**Computed density, net spin moment per atom and mean nearest-neighbour distance across crystals of space group I4/mmm**

For 7 crystals of space group I4/mmm, the density, net spin moment per atom and mean nearest-neighbour distance were calculated in VASP 6.6.1 at the r2SCAN level and are listed below. The column for mean atomic mass follows from each formula and is not an output of the calculations.

| crystal | density (g/cm³) | net moment per atom (μB) | mean atomic mass (u) | mean nearest-neighbour distance (Å) |
|---|---|---|---|---|
| Sc5MnAl2C2 | 3.411 | 0.348 | 36 | 2.363 |
| Ba3Ru2O7 | 6.970 | 0.358 | 61 | 2.196 |
| In2NiO4 | 7.294 | 0.242 | 50 | 1.971 |
| GdRu2Si2 | 8.225 | 1.442 | 83 | 2.534 |
| Mn3GaCo4 | 8.500 | 1.549 | 59 | 2.451 |
| GdRu2Pb2 | 11.312 | 1.430 | 155 | 2.800 |
| TiAu2 | 14.471 | 0.177 | 147 | 2.810 |

At the top of the mean nearest-neighbour distance range sits TiAu2 with 2.810 Å. At the bottom is In2NiO4 with 1.971 Å. Where mean nearest-neighbour distance is larger, density is usually higher too. Against the tendency, Sc5MnAl2C2 shows a larger mean nearest-neighbour distance than In2NiO4 (2.363 Å vs. 1.971 Å), while its density is lower (3.411 g/cm³ vs. 7.294 g/cm³).